### Exercise: bulk modulus and elastic constant C11 for crystals with the cubic Laves structure

The table lists the bulk modulus and elastic constant C11 of 10 crystals with the cubic Laves structure. All values were calculated with r2SCAN in the unnamed code.

```
crystal	bulk modulus (GPa)	C11 (GPa)
HfZn2	122.4	212.70
MgAg2	78.9	103.04
LuNi2	143.4	201.82
ZrCo2	202.7	308.00
LaRh2	146.1	187.98
LuAl2	91.2	200.17
TiZn2	118.8	219.95
ZrZn2	113.6	191.85
CaAl2	60.4	122.12
HfNi2	194.3	307.97
```

Sort the crystals by elastic constant C11. The bulk modulus then mostly grows as well. So a higher elastic constant C11 tends to mean a higher bulk modulus. Compare TiZn2 and LaRh2. The elastic constant C11 is higher for TiZn2, 219.95 GPa against 187.98 GPa. Still, the bulk modulus of TiZn2 is lower, 118.8 GPa against 146.1 GPa.

Consider TiZn2 219.95 GPa, ZrZn2 191.85 GPa, HfZn2 212.70 GPa. Only one element is replaced, each time by the next one down the group. The elastic constant C11 neither rises nor falls all the way. ZrCo2 has the highest elastic constant C11 in the table, 308.00 GPa. The lowest elastic constant C11 belongs to MgAg2, with 103.04 GPa.